The table below lists the density of states near the Fermi level and net spin moment per atom I have calculated so far for 12 crystals of two elements, using r2SCAN+SOC in VASP 6.6.1. The crystal structures used here had already been relaxed with r2SCAN before I ran these calculations. Unlike the other columns, the mean atomic mass needs no calculation beyond the formula.

| crystal | structure | DOS within 0.2 eV of the Fermi level (states/eV per atom) | net moment per atom (μB) | mean atomic mass (u) |
|---|---|---|---|---|
| CrRh3 | Cu3Au type | 0.986 | 0.4 | 90.18 |
| FeSn | P6/mmm | 0.484 | 1.2 | 87.28 |
| Fe3As | P6_3/mmc | 0.474 | 2.0 | 60.61 |
| FeO | rock salt | 0.612 | 2.0 | 35.92 |
| VCo | CsCl type | 0.512 | 1.0 | 54.94 |
| FeNi | P4/mmm | 0.643 | 1.8 | 57.27 |
| FeCo | CsCl type | 0.366 | 2.4 | 57.39 |
| MnIn2 | P4/mmm | 0.514 | 1.1 | 94.86 |
| VO2 | rutile | 0.456 | 0.3 | 27.65 |
| VAu | P4/nmm | 0.609 | 0.4 | 123.96 |
| MoO2 | P4_2/mnm | 0.206 | 0.7 | 42.65 |
| Mn3Ge | Cu3Au type | 0.613 | 2.4 | 59.36 |

VAu and Mn3Ge have nearly the same density of states near the Fermi level (0.609 states/eV per atom and 0.613 states/eV per atom), yet their net spin moment per atom differs clearly, at 0.4 μB against 2.4 μB. The values of net spin moment per atom do not follow the density of states near the Fermi level in any obvious way.